Worked example: the volume per atom, longitudinal speed of sound, Poisson's ratio and transverse speed of sound of crystals of space group R3m that contain arsenic

In this example we consider 14 crystals of space group R3m that contain arsenic. For each of them the volume per atom, longitudinal speed of sound, Poisson's ratio and transverse speed of sound were calculated at the PET-OMat-S level using UPET, and the results are collected in the following table.

| crystal | volume per atom (Å³) | longitudinal speed of sound (km/s) | Poisson's ratio | transverse speed of sound (km/s) |
|---|---|---|---|---|
| Ga5AsP4 | 21.428 | 5.640 | 0.232 | 3.333 |
| Ga5As2P3 | 21.999 | 5.327 | 0.232 | 3.146 |
| AlGa4Sb2As3 | 26.337 | 4.399 | 0.244 | 2.561 |
| Al4GaAs5 | 23.596 | 5.521 | 0.246 | 3.205 |
| AlB3As2P2 | 14.670 | 7.099 | 0.249 | 4.104 |
| AlGaSbAs | 26.684 | 4.552 | 0.252 | 2.622 |
| Al5Sb3As2 | 27.483 | 4.953 | 0.261 | 2.816 |
| Al4InAs2P3 | 22.959 | 6.056 | 0.263 | 3.435 |
| Ga3InBAs5 | 22.892 | 4.602 | 0.263 | 2.610 |
| Al4HgAs4Se | 24.694 | 4.807 | 0.267 | 2.709 |
| Ga2In3As4P | 26.711 | 4.216 | 0.270 | 2.368 |
| ZnSiAsP | 21.007 | 5.092 | 0.331 | 2.558 |
| CrCuAsI | 22.705 | 3.582 | 0.345 | 1.744 |
| CrCuAsBr | 20.668 | 3.687 | 0.345 | 1.792 |

The crystals AlGa4Sb2As3 and ZnSiAsP agree closely in transverse speed of sound (2.561 km/s against 2.558 km/s) but differ markedly in Poisson's ratio (0.244 against 0.331). In most cases, a crystal whose transverse speed of sound is higher has a Poisson's ratio that is lower. The trend does not hold for Al4InAs2P3 and AlGa4Sb2As3. Although the transverse speed of sound of Al4InAs2P3 is higher (3.435 km/s compared with 2.561 km/s), its Poisson's ratio of 0.263 is higher than the 0.244 of AlGa4Sb2As3. Of the crystals in the table, 7 contain gallium. Their mean Poisson's ratio is 0.248, whereas the remaining crystals have a mean of 0.294. These results do not settle whether each crystal can be made in practice. Some of the crystals considered here exist only on paper.